Below are mean nearest-neighbour distances of 12 crystals that contain phosphorus. None of the values is measured. They were computed in UPET 0.3.1 with PET-OMAD-S. Unlike the other columns, the mean atomic mass is taken from the formula.

| crystal | structure | mean nearest-neighbour distance (Å) | mean atomic mass (u) |
|---|---|---|---|
| Sr4P2O | I4/mmm | 2.67 | 61.2 |
| InP | P4_2/mnm | 2.53 | 72.9 |
| AlGa3Sb3P | Cm | 2.50 | 79.1 |
| AlIn2P3 | I-4m2 | 2.46 | 58.3 |
| GaIn3P4 | Cm | 2.45 | 67.3 |
| Ga4As3P | Pmm2 | 2.40 | 66.8 |
| AlGa4InP6 | Cm | 2.37 | 50.5 |
| Al4GaP5 | Imm2 | 2.36 | 33.3 |
| Al2GaP3 | C222_1 | 2.36 | 36.1 |
| GaAlP2 | Ima2 | 2.36 | 39.7 |
| BaNa2MgPNO8 | P3 | 1.72 | 27.2 |
| AlPO4 | P6_3mc | 1.56 | 20.3 |

The mean nearest-neighbour distance and the mean atomic mass tend to rise together. Crystals with a larger mean nearest-neighbour distance mostly have a higher mean atomic mass. Not every pair fits. For Sr4P2O, the mean nearest-neighbour distance is 2.67 Å, larger than the 2.50 Å of AlGa3Sb3P. Its mean atomic mass of 61.2 u is lower than the 79.1 u of AlGa3Sb3P.

AlIn2P3 and Ga4As3P form another exception. AlIn2P3 has the larger mean nearest-neighbour distance, at 2.46 Å against 2.40 Å. Yet its mean atomic mass is lower, at 58.3 u against 66.8 u. Ga4As3P and Al2GaP3 match closely in mean nearest-neighbour distance (2.40 Å, 2.36 Å). They part clearly in mean atomic mass (66.8 u, 36.1 u). The mean nearest-neighbour distance spans from 1.56 Å for AlPO4 to 2.67 Å for Sr4P2O.